The table lists the defect formation energy, maximum shift of a host atom and outward shift of the neighbours of 17 point defects in crystals that contain antimony, all calculated with PBE+D3(BJ) in VASP.

| crystal | crystal structure | defect | defect formation energy (eV) | max. shift of a host atom (Å) | mean outward shift of neighbours (Å) |
|---|---|---|---|---|---|
| Sb2S3 | R-3m | S vacancy (6-fold site), cell of 34 atoms | 1.9 | 0.32 | −0.240 |
| BiSb5Te6Se3 | Cm | Bi-on-Te antisite (site 3 of 6), cell of 30 atoms | 0.4 | 0.15 | −0.118 |
| BiSbTeSe2 | R3m | Bi-on-Sb antisite, cell of 35 atoms | −0.3 | 0.09 | 0.059 |
| BiSbSe2 | P3m1 | Se-on-Bi antisite (site 2 of 3), cell of 36 atoms | 1.8 | 0.26 | −0.072 |
| BiSb3Te4Se2 | Pm | Bi-on-Sb antisite (site 1 of 3), cell of 30 atoms | −0.3 | 0.10 | 0.058 |
| BiSb3Te3Se3 | R3m | Sb-on-Se antisite (next to 3 Sb), cell of 30 atoms | 0.9 | 0.08 | −0.009 |
| Sb2TeSe2 | R-3m | Te vacancy, cell of 34 atoms | 1.9 | 0.31 | −0.191 |
| ScSbTe2Se | R3m | Se vacancy, cell of 34 atoms | 4.1 | 0.14 | 0.138 |
| SbOF | Pnma | Sb vacancy, cell of 23 atoms | 5.6 | 1.03 | 0.273 |
| SbSeBr | Pnma | Se-on-Br antisite, cell of 24 atoms | 1.8 | 0.16 | −0.157 |
| Sb6Te5Se4 | Cm | Sb-on-Te antisite (site 4 of 5), cell of 30 atoms | 0.5 | 0.14 | −0.106 |
| BiSbTe3 | Pmc2_1 | Bi vacancy (site 2 of 2), cell of 39 atoms | 1.9 | 1.39 | −0.259 |
| BiSbTe2Se | R3m | Te vacancy (site 2 of 4), cell of 29 atoms | 1.7 | 0.25 | −0.163 |
| BiSb3Te5Se | R3m | Te-on-Sb antisite (site 2 of 3), cell of 30 atoms | 0.8 | 0.15 | 0.024 |
| Sb4Te5Se | Pm | Se-on-Te antisite (site 5 of 5), cell of 30 atoms | −0.2 | 0.12 | −0.086 |
| Hg2Sb2Te5 | P-3m1 | Te vacancy (next to 3 Sb), cell of 35 atoms | 1.3 | 0.31 | −0.101 |
| Sb4Te3Se3 | Pm | Se-on-Sb antisite (next to 4 Se and 2 Te), cell of 40 atoms | 1.1 | 0.24 | 0.039 |

Taken over the whole table, a larger maximum shift of a host atom is mostly found together with a higher defect formation energy. The tendency does not hold for the Se vacancy in ScSbTe2Se and the Te vacancy in Hg2Sb2Te5. Of the two, the Se vacancy in ScSbTe2Se has the higher defect formation energy (4.1 eV against 1.3 eV), while its maximum shift of a host atom is smaller: 0.14 Å against 0.31 Å. Of the entries, 13 contain tellurium, and their mean defect formation energy is 1.1 eV, compared with 2.8 eV for the remaining crystals. For the defects, which are neutral, the energies assume that atoms are exchanged with the pure elements.